**Table of band gap and lattice parameter a for crystals of space group P2_12_12_1**

We list 12 crystals of space group P2_12_12_1 in the table below. Each row shows the band gap and lattice parameter a of one crystal. These values were computed with PBEsol in the unnamed code.

```
crystal	band gap (eV)	a (Å)
TiVO4	0.00	5.0828
Ba3B2As4	1.33	4.7666
Ba3B2P4	1.52	4.6915
Li2PbO2	1.94	5.2679
Na2PbO2	2.20	5.0302
Na2SnO2	2.32	5.1160
Ba3B2N4	2.50	4.2072
HfTiO4	2.63	5.3285
Na2GeO2	2.65	4.9825
TiSnO4	2.74	5.3267
SeO2	3.24	4.2926
KSi2BO6	5.41	4.7126
```

Among these crystals, the band gap is largest for KSi2BO6 (5.41 eV). It is smallest for TiVO4 (0.00 eV). No clear link between the band gap and the lattice parameter a appears in this table. Take Ba3B2N4 2.50 eV, Ba3B2P4 1.52 eV, Ba3B2As4 1.33 eV. These crystals differ in one element only, which moves down its group. The band gap falls every time.